We calculate the work function and density of states near the Fermi level of 11 films that contain silicon with r2SCAN+rVV10, running VASP 6.6.1, and collect the results in this table. The calculations start from structures already relaxed with PBEsol.

```
crystal          crystal structure                    film  work function (eV)  DOS within 0.2 eV of the Fermi level (states/eV per atom)
NbWSi2Ge2(010)                  Cm                   4.9 Å                4.82                                                      0.486
NiRuSi2(110)                     –  8 Å, Ru at the surface                4.81                                                      0.520
WMoSi4(010)                   Cmmm                   3.9 Å                4.55                                                      1.051
TiSi(100)                     Cmmm                   7.2 Å                3.98                                                      0.593
ZrIr2MoSi2(010)             Pmc2_1                  21.7 Å                3.95                                                      0.525
FePdSi4(11-20)                R-3m                   5.6 Å                4.93                                                      0.379
Ni2SiGe(110)                Pmc2_1                   8.7 Å                4.80                                                      0.336
LaFeSi(100)                      –  8 Å, La at the surface                3.27                                                      1.065
TiTaSiC(11-20)                   –   7 Å, C at the surface                4.77                                                      0.541
SiC(10-10)               NiAs type                   7.4 Å                6.25                                                      0.370
LaIrSi3(100)                  I4mm                   4.3 Å                4.23                                                      0.575
```

At 1.065 states/eV per atom, the density of states near the Fermi level of LaFeSi(100) is the highest in the table. Ni2SiGe(110) sits at the other end with 0.336 states/eV per atom. The density of states near the Fermi level and the work function tend to move in opposite directions: a higher density of states near the Fermi level usually comes with a smaller work function. The tendency does not hold for WMoSi4(010) and ZrIr2MoSi2(010). Although WMoSi4(010) has a higher density of states near the Fermi level (1.051 states/eV per atom, against 0.525 states/eV per atom for ZrIr2MoSi2(010)), its work function of 4.55 eV is larger than the 3.95 eV of ZrIr2MoSi2(010). NbWSi2Ge2(010) also breaks the tendency: its density of states near the Fermi level of 0.486 states/eV per atom is higher than the 0.336 states/eV per atom of Ni2SiGe(110), yet its work function of 4.82 eV is larger than the 4.80 eV of Ni2SiGe(110). The density of states near the Fermi level hardly separates WMoSi4(010) (1.051 states/eV per atom) from LaFeSi(100) (1.065 states/eV per atom), yet their work functions differ clearly, at 4.55 eV and 3.27 eV.